**Change in volume per atom and distance to the site's neighbours of silicon-doped crystals**

The table below lists the change in volume per atom and distance to the site's neighbours of 16 silicon-doped crystals, which I calculated with r2SCAN+D3(BJ)-ATM in the unnamed plane-wave code.

| crystal | crystal structure | defect | change in volume (%) | mean distance to neighbours (Å) |
|---|---|---|---|---|
| CaO | rock salt | Si-doped, cell of 32 atoms | 6.1 | 2.6487 |
| In3P2N | P3m1 | Si-doped, cell of 24 atoms | 4.2 | 2.5690 |
| Y2O3 | Ia-3 | Si-doped, cell of 40 atoms | 2.3 | 2.5068 |
| MgAlInSe4 | I-4 | Si-doped, cell of 56 atoms | 0.8 | 2.2882 |
| Na3InP2O8 | C2/m | Si-doped, cell of 56 atoms | 0.7 | 1.6244 |
| ZnS | R3m | Si-doped, cell of 40 atoms | 0.6 | 2.3878 |
| Ta4As3P | C2 | Si-doped, cell of 32 atoms | -0.2 | 2.5803 |
| V3Ge | Pm-3n | Si-doped, cell of 32 atoms | -0.5 | 2.6009 |
| Ba3SnO | Pm-3m | Si-doped, cell of 35 atoms | -0.8 | 3.8031 |
| ZnCu2GeS4 | Pmn2_1 | Si-doped, cell of 32 atoms | -0.8 | 2.1489 |
| HgTe | zinc blende | Si-doped, cell of 54 atoms | -1.3 | 2.4645 |
| ZnGeO3 | Pnma | Si-doped, cell of 40 atoms | -1.4 | 1.8181 |
| La2MgGeO6 | R-3 | Si-doped, cell of 40 atoms | -1.4 | 1.8052 |
| ZnTe | zinc blende | Si-doped, cell of 32 atoms | -1.7 | 2.3861 |
| Bi2Te3 | R-3m | Si-doped, cell of 35 atoms | -2.7 | 3.0035 |
| Ba2In2O5 | Ima2 | Si-doped, cell of 36 atoms | -3.0 | 1.9853 |

The change in volume per atom did not follow the distance to the site's neighbours in any clear way here.